**Crystals of four elements: effective electron mass, Poisson's ratio, mean nearest-neighbour distance and shear modulus**

For each of 11 crystals of four elements, the table gives effective electron mass, Poisson's ratio, mean nearest-neighbour distance and shear modulus. These are PBE results obtained with the unnamed plane-wave code.

| crystal | electron mass (mₑ) | Poisson's ratio | mean nearest-neighbour distance (Å) | shear modulus (GPa) |
|---|---|---|---|---|
| K2TaSbO6 (P4/mmm) | 0.216 | 0.21 | 2.1740 | 117.05 |
| Li2TaSbO6 (R-3) | 0.633 | 0.22 | 1.9801 | 102.49 |
| BeCdSn2P4 (I-4) | 0.098 | 0.26 | 2.3428 | 37.67 |
| SrHgPCl (Pmm2) | 0.303 | 0.29 | 2.7529 | 10.80 |
| ZnCdGe2O6 (R3) | 0.220 | 0.29 | 1.9299 | 42.93 |
| AlGaBi2O6 (R3) | 0.519 | 0.31 | 2.0045 | 48.20 |
| Mg2ZrTiS6 (R3) | 1.389 | 0.31 | 2.4769 | 31.53 |
| SrCaHf2O6 (Pmm2) | 0.651 | 0.32 | 2.1427 | 56.38 |
| Y2GeSnO7 (Cm) | 0.459 | 0.33 | 1.9233 | 38.41 |
| TiSnP2N6 (Imm2) | 0.786 | 0.34 | 1.7241 | 56.43 |
| Ag2ReTcO8 (I-4) | 1.225 | 0.43 | 1.8726 | 4.45 |

In most cases, the higher the Poisson's ratio, the larger the effective electron mass. The tendency does not hold for SrHgPCl and Li2TaSbO6. Although the Poisson's ratio of SrHgPCl (0.29) is higher than that of Li2TaSbO6 (0.22), its effective electron mass (0.303 mₑ) is smaller than that of Li2TaSbO6 (0.633 mₑ). Of the crystals listed, Ag2ReTcO8 has the highest Poisson's ratio and K2TaSbO6 the lowest.